## A comparison of crystals that contain cobalt by maximum atomic spin moment and Fermi velocity

My calculations with LDA in SIESTA gave the maximum atomic spin moment and Fermi velocity of the 18 crystals that contain cobalt shown in the table. Before these calculations, I had relaxed the crystal structures with PBEsol. The mean atomic mass in the table is not a result of my calculations. It follows directly from the formula of each crystal.

```
crystal     structure  max. spin moment of an atom (μB)  mean atomic mass (u)  mean Fermi velocity (×10⁵ m/s)
Al3Co            R-3m                             0.416                    35                           4.750
CoAg             P3m1                             1.635                    83                           4.437
Fe3Co            R-3m                             2.371                    57                           3.561
TiCo        CsCl type                             0.209                    53                           3.308
CoCu        CsCl type                             1.373                    61                           3.208
CoPd             Pmmn                             1.805                    83                           2.872
CoAg          WC type                             1.659                    83                           2.698
Co2NiRh          Pmm2                             1.610                    70                           2.636
CoNi2Cu          C2/m                             1.565                    60                           2.520
FeCo             Cmme                             2.374                    57                           2.517
VCo2             Immm                             0.590                    56                           2.269
ZrCo2Sn       Heusler                             0.886                    82                           2.246
ZrGaCo2       Heusler                             0.136                    70                           2.211
VCo3           I4/mmm                             0.728                    57                           2.163
HfCo2Sn       Heusler                             0.782                   104                           2.124
CoMoSi   half-Heusler                             0.000                    61                           1.795
CoO         rock salt                             2.267                    37                           1.555
CrGaCo2       Heusler                             1.621                    60                           1.203
```

Comparing the Fermi velocity with the maximum atomic spin moment, I did not see a consistent pattern in these crystals. Of all the crystals in the table, FeCo has the largest maximum atomic spin moment (2.374 μB) and CoMoSi the smallest (0.000 μB).